## Work function and mean nearest-neighbour distance of films with (0001) faces

Using CP2K with PBE+D3(BJ), work function and mean nearest-neighbour distance were calculated for 8 films with (0001) faces. The table gives the results.

\begin{tabular}{lrrrr}
\hline
crystal & crystal structure & film & work function (eV) & mean nearest-neighbour distance (Å) \\
\hline
K(0001) & – & 8 Å, K at the surface & 2.38 & 4.67 \\
Rb(0001) & – & 8 Å, Rb at the surface & 2.38 & 4.67 \\
Cs(0001) & – & 8 Å, Cs at the surface & 2.13 & 4.67 \\
Na(0001) & – & 8 Å, Na at the surface & 2.50 & 3.64 \\
BaSn3(0001) & P6\_3/mmc & 8.1 Å & 3.52 & 3.25 \\
La2Al3In3(0001) & – & 9 Å, In at the surface & 3.71 & 2.96 \\
LaAl3(0001) & – & 9 Å, Al at the surface & 3.25 & 2.86 \\
Te(0001) & P3\_121 & 9.9 Å & 4.46 & 2.85 \\
\hline
\end{tabular}

Broadly, where the mean nearest-neighbour distance is larger, the work function is smaller. Compare BaSn3(0001) with LaAl3(0001). The mean nearest-neighbour distance of BaSn3(0001) is 3.25 Å, that of LaAl3(0001) 2.86 Å, and yet the work function of BaSn3(0001) (3.52 eV) is larger than that of LaAl3(0001) (3.25 eV). With mean nearest-neighbour distances of 2.86 Å and 2.85 Å, LaAl3(0001) and Te(0001) are close, but their work functions of 3.25 eV and 4.46 eV are not.